Crystals that contain tin: mean nearest-neighbour distance, density and formation energy

We calculated mean nearest-neighbour distance, density and formation energy for 8 crystals that contain tin with PBEsol. The unnamed code was used for all runs. The results are listed below.

| crystal | mean nearest-neighbour distance (Å) | density (g/cm³) | formation energy (eV/atom) |
|---|---|---|---|
| BaSr3Zr2Sn2O12 (I4mm) | 2.20 | 6.05 | -2.82 |
| CdCu2SnS4 (I-42m) | 2.33 | 4.88 | -0.45 |
| GeSnO2 (R-3m) | 2.40 | 6.44 | -0.77 |
| ZnAu2SnSe4 (Ama2) | 2.49 | 7.22 | -0.17 |
| SrCa5GeSnO2 (Amm2) | 2.56 | 3.89 | -1.63 |
| Fe2RuSn (F-43m) | 2.62 | 9.94 | 0.05 |
| TaRu2Sn (Heusler) | 2.74 | 13.22 | -0.26 |
| Ti12TlCd2Sn (P-6m2) | 2.88 | 6.71 | -0.10 |

In most cases, the crystal with the higher formation energy also has the larger mean nearest-neighbour distance. The tendency does not hold for CdCu2SnS4 and SrCa5GeSnO2. Here CdCu2SnS4 has the higher formation energy, -0.45 eV/atom against -1.63 eV/atom, but a smaller mean nearest-neighbour distance, 2.33 Å against 2.56 Å. The mean nearest-neighbour distance ranges from 2.20 Å for BaSr3Zr2Sn2O12 to 2.88 Å for Ti12TlCd2Sn.